The following table lists 11 films with (100) faces together with their minimum direct gap, electron affinity and ionisation energy, values that were obtained from r2SCAN+D3(BJ) calculations carried out in VASP. The calculations start from crystal structures that had already been relaxed with PBEsol.

| crystal | crystal structure | film | minimum direct gap (eV) | electron affinity (eV) | ionisation energy (eV) |
|---|---|---|---|---|---|
| GaInS2(100) | Pmn2_1 | 7.5 Å | 1.8 | 4.40 | 6.106 |
| SiO2(100) | P4_32_12 | 10.1 Å | 2.9 | 4.24 | 7.146 |
| Al2Ga2InP5(100) | I-4m2 | 7.8 Å | 1.8 | 4.20 | 5.573 |
| Al2GaSb2As(100) | Imm2 | 8.5 Å | 1.3 | 4.09 | 5.174 |
| Be2Cd3TeS4(100) | I-4m2 | 5.8 Å | 0.4 | 4.03 | 4.217 |
| Ga3SbAs2(100) | I-4m2 | 8.2 Å | 0.9 | 3.94 | 4.860 |
| Zn5TeSe2S2(100) | Imm2 | 4.0 Å | 2.3 | 3.07 | 5.375 |
| MgSiO3(100) | C2/m | 20.7 Å | 4.0 | 2.83 | 6.819 |
| La2Zn2BiSbO2(100) | – | 8 Å, Bi at the surface | 0.5 | 2.42 | 2.876 |
| LaZnSbO(100) | – | 8 Å, Sb at the surface | 0.8 | 2.30 | 3.066 |
| NaN3(100) | C2/m | 17.7 Å | 4.5 | 1.24 | 5.743 |

Within this set, NaN3(100) has the largest minimum direct gap, at 4.5 eV, whereas Be2Cd3TeS4(100) has the smallest minimum direct gap, at 0.4 eV. The ionisation energy and the minimum direct gap broadly move together in this set, so that crystals with a higher ionisation energy mostly show a larger minimum direct gap as well. The comparison between SiO2(100) and NaN3(100) does not fit this picture. The ionisation energy of SiO2(100) is 7.146 eV, higher than the 5.743 eV of NaN3(100), but the minimum direct gap of SiO2(100) is smaller, at 2.9 eV compared with 4.5 eV. The mean minimum direct gap is 0.9 eV among the 4 crystals that contain antimony and 2.5 eV among those that do not.